The table lists the surface energy, work function and density of states near the Fermi level of 7 films with (001) faces, calculated with PBEsol in SIESTA.

```
crystal       crystal structure    film  surface energy (J/m²)  work function (eV)  DOS within 0.2 eV of the Fermi level (states/eV per atom)
PdSe2(001)                 Pa-3   6.3 Å                   0.41               5.036                                                        0.3
Ni3Bi4(001)                C2/m   5.4 Å                   0.45               3.935                                                        0.5
MoO2(001)              P4_2/mnm   5.4 Å                   1.48               4.092                                                        0.3
Ni2SiGe(001)             P2_1/m   5.7 Å                   1.76               4.245                                                        0.6
TiSi2(001)                 Fddd  10.6 Å                   2.21               3.598                                                        0.6
HfNi(001)                  Cmcm  12.0 Å                   2.46               3.687                                                        0.7
Zr2N(001)                rutile   8.2 Å                   2.58               2.571                                                        0.8
```

Across the table, PdSe2(001) is at the top end of the work function range with 5.036 eV, and Zr2N(001) is at the bottom end with 2.571 eV. Ranked by surface energy, the crystals largely fall in the reverse order in work function, but the match is not exact. Ni2SiGe(001) is an exception to this: its surface energy is higher than that of Ni3Bi4(001) (1.76 J/m² against 0.45 J/m²), yet its work function is larger (4.245 eV against 3.935 eV).